All values in the table come from WC calculations in GPAW, and they cover the net spin moment per atom, density of states near the Fermi level and degree of spin polarisation near the Fermi level of 10 crystals of three elements. All structures had been relaxed beforehand with PBEsol.

```
crystal,structure,net moment per atom (μB),DOS within 0.2 eV of the Fermi level (states/eV per atom),degree of spin polarisation (%)
ScTiO3,R3c,0.2,0.4,9
VMnSi2,P2_1,0.2,0.8,2
TaVP2,P4/mmm,0.2,0.9,33
AlCoNi,P3m1,0.4,1.1,34
Ni5Pd2Pt,Cmmm,0.5,1.6,71
V3Te2Se,P-6m2,0.9,0.9,51
MnZnTe2,R-3m,0.9,0.5,4
GaCo4Ni3,P4/mmm,0.9,1.2,64
MnCdTe2,P-3m1,1.2,0.5,7
CaMnPb,P4/nmm,1.3,0.8,32
```

In terms of density of states near the Fermi level, the range runs from 0.4 states/eV per atom for ScTiO3 up to 1.6 states/eV per atom for Ni5Pd2Pt. There is a tendency for a higher density of states near the Fermi level to come with a higher degree of spin polarisation near the Fermi level.

VMnSi2 and ScTiO3 go the other way. The density of states near the Fermi level is 0.8 states/eV per atom for VMnSi2 and 0.4 states/eV per atom for ScTiO3, so higher for VMnSi2, but the degree of spin polarisation near the Fermi level of VMnSi2 is lower, 2 % against 9 %. A mean density of states near the Fermi level of 1.3 states/eV per atom holds for the 3 crystals that contain nickel, compared with 0.7 states/eV per atom for the others.